What follows is a table of 15 crystals that contain gold. For each, the density, elastic constant C44 and Young's modulus come from calculations with PBEsol, carried out in the unnamed plane-wave code.

| crystal | structure | density (g/cm³) | C44 (GPa) | Young's modulus (GPa) |
|---|---|---|---|---|
| Au4SO | P-43m | 11.5 | 3 | 8.9 |
| LiCdAuSn | F-43m | 9.6 | 30 | 30.6 |
| InAg2Au | P-3m1 | 12.0 | 30 | 56.1 |
| TmInAu2 | Heusler | 13.8 | 32 | 61.9 |
| CuAu2Sn3 | P-3m1 | 10.7 | 42 | 80.9 |
| In2AgAuO4 | P-6m2 | 8.5 | 14 | 89.7 |
| AuPd | CsCl type | 15.9 | 101 | 106.3 |
| LaCuAuGe2 | I-4m2 | 9.5 | 36 | 111.5 |
| InCu4Au | F-43m | 11.3 | 52 | 116.4 |
| Al2Au | CdI2 type | 8.3 | 76 | 117.8 |
| ScAuGe | half-Heusler | 8.8 | 61 | 118.2 |
| ScGaAu | P6_3mc | 9.7 | 48 | 124.7 |
| Au2PdPt | P-6m2 | 18.2 | 30 | 145.5 |
| Cu3Au | Cu3Au type | 12.6 | 80 | 151.7 |
| Fe6AuPt | P4/mmm | 12.0 | 106 | 179.9 |

The Young's modulus ranges from 8.9 GPa for Au4SO up to 179.9 GPa for Fe6AuPt. Crystals with a higher Young's modulus tend to have a higher elastic constant C44 as well. One exception is Au2PdPt. Its Young's modulus of 145.5 GPa is higher than the 106.3 GPa of AuPd, but its elastic constant C44, at 30 GPa, is lower than that of AuPd, at 101 GPa.